Listed below are 11 crystals that contain niobium with their density, mean nearest-neighbour distance and density of states near the Fermi level, as computed with rev-vdW-DF2 in VASP.

| crystal | structure | density (g/cm³) | mean nearest-neighbour distance (Å) | DOS within 0.2 eV of the Fermi level (states/eV per atom) |
|---|---|---|---|---|
| NbCrN | P4/nmm | 7.8 | 2.074 | 0.398 |
| NbFeSe2S2 | P2/m | 5.5 | 2.371 | 0.482 |
| NbN | rock salt | 8.3 | 2.202 | 0.490 |
| NbPC | R-3m | 5.7 | 2.279 | 0.509 |
| ZrNbTe2S2 | P2/m | 5.8 | 2.616 | 0.533 |
| NbWTe4 | Cm | 8.4 | 2.746 | 0.542 |
| NbWTe2Se2 | P-6m2 | 8.1 | 2.674 | 0.589 |
| NbReTe4 | P-6m2 | 8.4 | 2.753 | 0.820 |
| TaNbSe2S2 | P3m1 | 6.6 | 2.522 | 0.854 |
| Nb2SeS3 | P3m1 | 5.0 | 2.498 | 0.902 |
| Nb2AgRu | P4/mmm | 9.9 | 2.762 | 0.946 |

The mean nearest-neighbour distance and the density of states near the Fermi level tend to increase together across the table. NbWTe4 departs from this tendency: its mean nearest-neighbour distance is larger than that of Nb2SeS3 (2.746 Å against 2.498 Å), yet its density of states near the Fermi level is lower (0.542 states/eV per atom against 0.902 states/eV per atom). Of the crystals listed, Nb2AgRu has the largest mean nearest-neighbour distance (2.762 Å) and NbCrN the smallest (2.074 Å).

It cannot be inferred from these calculations that all of the crystals are obtainable in practice, and some have so far been proposed only theoretically.